**Calculated defect formation energy and maximum shift of a host atom of point defects in crystals that contain germanium**

Below, 13 point defects in crystals that contain germanium are compared by their defect formation energy and maximum shift of a host atom, each calculated with PBEsol as implemented in Quantum ESPRESSO 7.5.

| crystal | crystal structure | defect | defect formation energy (eV) | max. shift of a host atom (Å) |
|---|---|---|---|---|
| Ni6SiGe | P4/mmm | Ni-on-Ge antisite, cell of 32 atoms | 1.95 | 0.024 |
| Si4GeC3 | P-43m | Ge-on-Si antisite, cell of 32 atoms | 0.83 | 0.081 |
| Ge2Sn3 | R3m | Ge vacancy (site 2 of 4), cell of 29 atoms | 1.30 | 0.744 |
| GeSnTe2 | Pm | Te-on-Ge antisite (site 1 of 2), cell of 24 atoms | 0.92 | 0.282 |
| Zn3Al2Ge3N8 | Cmm2 | F interstitial, cell of 33 atoms | −0.71 | 0.281 |
| K2GeF6 | P-3m1 | O interstitial, cell of 28 atoms | 2.58 | 0.920 |
| SiGeO4 | P-42_1m | Si vacancy, cell of 23 atoms | 14.41 | 0.140 |
| HfNiGe | half-Heusler | Ge vacancy, cell of 23 atoms | 4.62 | 0.070 |
| Ba2ZnGe2O7 | P-42_1m | Ba vacancy, cell of 23 atoms | 9.96 | 0.434 |
| SiGe5N8 | Pm | Si-on-Ge antisite (site 1 of 5), cell of 28 atoms | −2.46 | 0.087 |
| Si4Ge3C | P-43m | C interstitial, cell of 33 atoms | 2.23 | 0.696 |
| GePbC2 | P-4m2 | H interstitial, cell of 33 atoms | 1.22 | 0.473 |
| Si5GeSn2 | Pmm2 | Si-on-Ge antisite, cell of 32 atoms | 0.05 | 0.036 |

Within this table, the maximum shift of a host atom and the defect formation energy show no clear relation to each other. The defect formation energy spans from −2.46 eV for the Si-on-Ge antisite in SiGe5N8 up to 14.41 eV for the Si vacancy in SiGeO4.

Defect energies are given for neutral defects, with atoms exchanged with the pure elements.